# Calculated mean nearest-neighbour distance, work function and surface energy of films that contain palladium

Below are 7 films that contain palladium. The mean nearest-neighbour distance, work function and surface energy shown for them are r2SCAN results from GPAW.

```
crystal        crystal structure    film  mean nearest-neighbour distance (Å)  work function (eV)  surface energy (J/m²)
Pd4Se(001)               P-42_1c   8.5 Å                                 2.46                4.76                    1.2
PdRuGe2(010)              Pmn2_1  17.4 Å                                 2.48                4.80                    2.1
Al2Pd(311)          antifluorite   5.3 Å                                 2.48                4.48                    1.7
PdGe(010)                   Pnma   3.5 Å                                 2.52                4.93                    1.0
CaPd2Ge2(100)             I4/mmm   4.3 Å                                 2.55                4.06                    1.0
CaPd2As2(100)             I4/mmm   8.6 Å                                 2.58                4.14                    0.9
In2Pd(010)                I4/mmm   9.1 Å                                 2.81                4.37                    0.7
```

Put the mean nearest-neighbour distance next to the surface energy. Where the mean nearest-neighbour distance is larger, the surface energy is mostly lower. Compare PdRuGe2(010) with Pd4Se(001). The mean nearest-neighbour distance is 2.48 Å for PdRuGe2(010) and 2.46 Å for Pd4Se(001). The surface energy is 2.1 J/m² for PdRuGe2(010) and 1.2 J/m² for Pd4Se(001). So here the trend breaks, since the surface energy of PdRuGe2(010) is higher. PdRuGe2(010) has the highest surface energy here, 2.1 J/m². In2Pd(010) has the lowest, 0.7 J/m².